**Table of band gap and lattice parameter a for crystals of space group F-43m that contain oxygen**

This table contains 9 crystals of space group F-43m that contain oxygen. Their band gap and lattice parameter a were not taken from experiment but calculated with PBEsol in VASP.

| crystal | band gap (eV) | a (Å) |
|---|---|---|
| KLaZrNbO6 | 0.00 | 8.12 |
| Ni5CuO8 | 0.00 | 8.05 |
| HfRuSnPbO6 | 0.00 | 8.01 |
| BaCaZrSnO6 | 3.93 | 8.23 |
| KLaTiSnO6 | 2.95 | 7.94 |
| BaSrZrNbO6 | 0.00 | 8.20 |
| MgSc4NiO8 | 0.00 | 8.70 |
| Mn4FeCuO8 | 0.00 | 8.16 |
| Li5BiO | 0.19 | 7.81 |

At the upper end of the range of lattice parameter a lies MgSc4NiO8 with 8.70 Å. At the lower end lies Li5BiO with 7.81 Å. Within this set of crystals, the lattice parameter a cannot be inferred from the band gap, since no clear connection between the two is present. Band gaps calculated with PBEsol are usually smaller than measured ones.